# Calculated band gaps for a set of crystals that contain antimony

The table below lists the band gaps of 17 crystals that contain antimony, calculated with PBEsol0 in VASP 6.6.1. The structures were not relaxed with the method used for these calculations. They come from an earlier relaxation with PBEsol. Keep in mind that the mean atomic mass is taken from the formula and is not an output of the calculations.

```
crystal	band gap (eV)	mean atomic mass (u)
In5Sb3AsP (R3m)	0.23	104.5
La4Pt4Bi3Sb (P-43m)	0.63	173.7
In2SbP (P-4m2)	0.96	95.6
La2Pt2BiSb (P-4m2)	1.13	166.5
In6SbAs3P2 (P31m)	1.37	91.4
AlGaIn2Sb4 (P-42m)	1.47	101.7
YPtSb (half-Heusler)	1.62	135.2
Al2GaIn3Sb6 (P-4m2)	1.63	99.9
YSc3Pt4Sb4 (P-43m)	1.67	124.3
LaPtSb (half-Heusler)	1.71	151.9
Al2SbP (P-4m2)	1.87	51.7
Al3GaSb4 (P-43m)	1.87	79.7
InAlSb2 (P-4m2)	1.93	96.3
K5CuSb2 (R-3m)	2.14	62.8
Al4Sb3P (P-43m)	2.16	63.0
NaMgSb (P4/nmm)	2.26	56.4
Hf2Pb4Sb2O13 (Imm2)	3.11	78.0
```

Of all the crystals in the table, Hf2Pb4Sb2O13 has the largest band gap (3.11 eV) and In5Sb3AsP has the smallest band gap (0.23 eV). Crystals with a higher mean atomic mass tend to have a smaller band gap, though not without exceptions. Compare LaPtSb and In2SbP. The mean atomic mass of LaPtSb (151.9 u) is higher than that of In2SbP (95.6 u), but the band gap of LaPtSb (1.71 eV) is larger than that of In2SbP (0.96 eV).